**How point defects in crystals that contain silicon compare in change in volume per atom and distance to the site's neighbours**

For 11 point defects in crystals that contain silicon, the change in volume per atom and distance to the site's neighbours were calculated with PET-MAD-S 1.6 in UPET, and the table gathers the results.

\begin{tabular}{lrrrr}
\hline
crystal & crystal structure & defect & change in volume (\%) & mean distance to neighbours (Å) \\
\hline
Nb3Si & Pm-3n & Ga-doped, cell of 32 atoms & 0.5 & 2.89 \\
HfTiSi2 & P2\_1/m & 12.5\% Al & 1.6 & 2.68 \\
Si3Sn2Pb3 & P3m1 & 16.7\% P & 1.0 & 2.67 \\
SiGeSn2 & R3m & 25\% Sb & 1.7 & 2.66 \\
Cr3Si & Pm-3n & Cu-doped, cell of 32 atoms & 0.3 & 2.63 \\
CaSi2 & R-3m & 3.12\% Sb, −1.2\% biaxial strain in the (0001) plane & 0.5 & 2.59 \\
Zn2Si2As3P & C2 & In-doped, cell of 48 atoms & 1.4 & 2.56 \\
SiGe3 & P3m1 & Al-doped, cell of 36 atoms & 0.5 & 2.45 \\
Si6SnC & P-42m & Sb-doped, cell of 32 atoms & 2.2 & 2.31 \\
CoNiSi4 & P4/mmm & Fe-doped, cell of 24 atoms & -0.1 & 2.28 \\
SiC & R3m & 4.17\% Al & 0.7 & 1.98 \\
\hline
\end{tabular}

SiC with 4.17% Al has the smallest distance to the site's neighbours in the set, 1.98 Å, while that of Ga-doped Nb3Si is the largest, at 2.89 Å. Knowing the change in volume per atom of a crystal here says little about its distance to the site's neighbours.